Calculations with PBEsol+D3(BJ)+ATM in GPAW gave the density and volume per atom of the 9 crystals that contain nickel listed here. The mean atomic mass required no calculation. It was determined from the formula of each crystal.

| crystal | density (g/cm³) | volume per atom (Å³) | mean atomic mass (u) |
|---|---|---|---|
| NiPt3 (Cu3Au type) | 19.4 | 13.8 | 161.0 |
| NiSi2 (fluorite) | 5.0 | 12.8 | 38.3 |
| TiNi (CsCl type) | 6.9 | 12.8 | 53.3 |
| NiPt (P4/mmm) | 16.6 | 12.7 | 126.9 |
| Ni3Pt (Cu3Au type) | 13.3 | 11.6 | 92.8 |
| AlNi (P4/mmm) | 6.2 | 11.5 | 42.8 |
| AlNi (CsCl type) | 6.2 | 11.5 | 42.8 |
| Ni3Si (Cu3Au type) | 8.2 | 10.3 | 51.0 |
| NiO (rock salt) | 7.0 | 8.8 | 37.3 |

NiPt3 had the highest density in the table (19.4 g/cm³), and NiSi2 had the lowest density (5.0 g/cm³). As a tendency, the density was higher for crystals with a higher mean atomic mass. AlNi (P4/mmm) and NiO did not follow this tendency. AlNi (P4/mmm) had the higher mean atomic mass of the two (42.8 u against 37.3 u), but its density of 6.2 g/cm³ was lower than the 7.0 g/cm³ of NiO. Its volume per atom of 11.5 Å³, against 8.8 Å³ for NiO, made AlNi (P4/mmm) the less dense crystal even though its atoms were heavier.